**Computed values for crystals of space group P6_3/mcm: maximum atomic spin moment and volume per atom**

Using PBE as implemented in VASP, the maximum atomic spin moment and volume per atom were computed for 10 crystals of space group P6_3/mcm. The table summarizes these values. The mean atomic mass is derived from the composition given by the formula, not from any calculation.

\begin{tabular}{lrrr}
\hline
crystal & max. spin moment of an atom (μB) & volume per atom (Å³) & mean atomic mass (u) \\
\hline
V2Cr3P3C & 0.0 & 11.1 & 40 \\
V5Si3 & 0.3 & 13.3 & 42 \\
V5CoSb3 & 0.4 & 15.8 & 75 \\
Zr5FeSb3 & 1.6 & 20.9 & 97 \\
Zr5NiSb3 & 0.0 & 20.8 & 98 \\
Mn5CuBi3 & 3.4 & 18.5 & 107 \\
Hf2V3In4 & 2.1 & 19.8 & 108 \\
La5FePb3 & 0.4 & 31.8 & 152 \\
La5CoPb3 & 0.0 & 32.1 & 153 \\
Ta5FeBi3 & 0.0 & 19.9 & 176 \\
\hline
\end{tabular}

In this set, La5CoPb3 stands at the top in volume per atom, with 32.1 Å³, and V2Cr3P3C at the bottom, with 11.1 Å³. Crystals with a larger volume per atom tend to have a higher mean atomic mass as well, although the relation is not strict.

A case that does not fit is that of Zr5FeSb3 and Hf2V3In4. The volume per atom is 20.9 Å³ for Zr5FeSb3 and 19.8 Å³ for Hf2V3In4, and the mean atomic mass is 97 u and 108 u, so the crystal with the larger volume per atom here has the lower mean atomic mass. If the table is divided into the 4 crystals that contain vanadium and the others, the mean volume per atom of the two groups is 15.0 Å³ and 24.0 Å³ respectively. Although Hf2V3In4 and Ta5FeBi3 are almost equal in volume per atom, at 19.8 Å³ and 19.9 Å³, their mean atomic mass differs markedly: 108 u against 176 u.

With PBE, calculated volumes are usually a little larger than measured ones. The densities are correspondingly slightly too low.